# Table of bulk modulus and lattice parameter a for crystals of space group F-43m that contain beryllium

The table lists the bulk modulus and lattice parameter a of 6 crystals of space group F-43m that contain beryllium, all calculated with PET-OMat-S in UPET 0.3.1.

```
crystal   bulk modulus (GPa)  a (Å)
BeFeNiSi               222.6   5.39
ZnBe4Pd                141.7   6.18
MnZnBe4                133.3   6.12
ZnBe4Ag                119.8   6.30
BeWO4                   81.9   7.92
BeMoO4                  78.2   7.83
```

The largest lattice parameter a belongs to BeWO4 (7.92 Å) and the smallest to BeFeNiSi (5.39 Å). The lattice parameter a and the bulk modulus broadly run against each other: crystals whose lattice parameter a is larger mostly have a lower bulk modulus. ZnBe4Pd and MnZnBe4 do not fit the pattern. With 6.18 Å, ZnBe4Pd has a larger lattice parameter a than MnZnBe4 with 6.12 Å, yet the bulk modulus of ZnBe4Pd (141.7 GPa) is higher than that of MnZnBe4 (133.3 GPa).